Calculated values of formation energy and density for 11 crystals of space group P-4m2 that contain oxygen are collected in the table. The calculations used MACE-MPA-0 in MACE.

```
crystal	formation energy (eV/atom)	density (g/cm³)
HfNbO4	-3.0588	8.39
YTaO4	-3.2003	7.91
HfTiO4	-3.3272	7.50
Hf4SiGeSn2O16	-2.7647	7.25
Zr2HfSnO8	-3.0763	7.22
Zr2NbSnO8	-2.7867	6.17
Zr2NbGeO8	-2.7413	5.85
NbGe3O8	-1.8195	5.78
Zr2NbSiO8	-2.8297	5.45
NaCuH2O2	-0.9765	3.11
Si3SnO8	-2.5265	2.32
```

A tendency is clear: where the formation energy is higher, the density is mostly lower. Against the trend, the density of HfNbO4 (8.39 g/cm³) is higher than that of HfTiO4 (7.50 g/cm³), even though the formation energy of HfNbO4 is higher, -3.0588 eV/atom against -3.3272 eV/atom. The 4 crystals that contain hafnium have a mean density of 7.59 g/cm³, the others one of 5.23 g/cm³. Step by step down the group, the density goes up: Zr2NbSiO8 5.45 g/cm³, Zr2NbGeO8 5.85 g/cm³, Zr2NbSnO8 6.17 g/cm³.